**Fermi velocity, volume per atom and formation energy for a set of crystals that contain titanium**

The Fermi velocity, volume per atom and formation energy were calculated for 8 crystals that contain titanium. The method is PBE. The program is Quantum ESPRESSO 7.5. The calculations do not give the mean atomic mass. The formula does.

```
crystal           mean Fermi velocity (×10⁵ m/s)  volume per atom (Å³)  formation energy (eV/atom)  mean atomic mass (u)
TiAlPtW (P4mm)                              3.39                15.527                      -0.447                 113.4
TiAlPtRu (P4mm)                             3.32                14.709                      -0.873                  92.7
TiAlCoIr (P4mm)                             2.51                13.540                      -0.703                  81.5
TiWC (P3m1)                                 2.20                12.618                      -0.500                  81.2
TiGa3 (I4/mmm)                              5.40                15.925                      -0.372                  64.3
TiNbSi2 (P4/mmm)                            3.75                16.768                      -0.345                  49.2
ZrTiN2 (P-3m1)                              3.57                11.258                      -1.415                  41.8
TiH2 (fluorite)                             1.90                 7.191                      -0.492                  16.6
```

Crystals with a higher Fermi velocity mostly have a larger volume per atom. The tendency does not hold for ZrTiN2 and TiAlPtRu. The Fermi velocity of ZrTiN2 is higher (3.57 ×10⁵ m/s, against 3.32 ×10⁵ m/s for TiAlPtRu). Its volume per atom is smaller (11.258 Å³, against 14.709 Å³). The volume per atom ranges from 7.191 Å³ for TiH2 to 16.768 Å³ for TiNbSi2.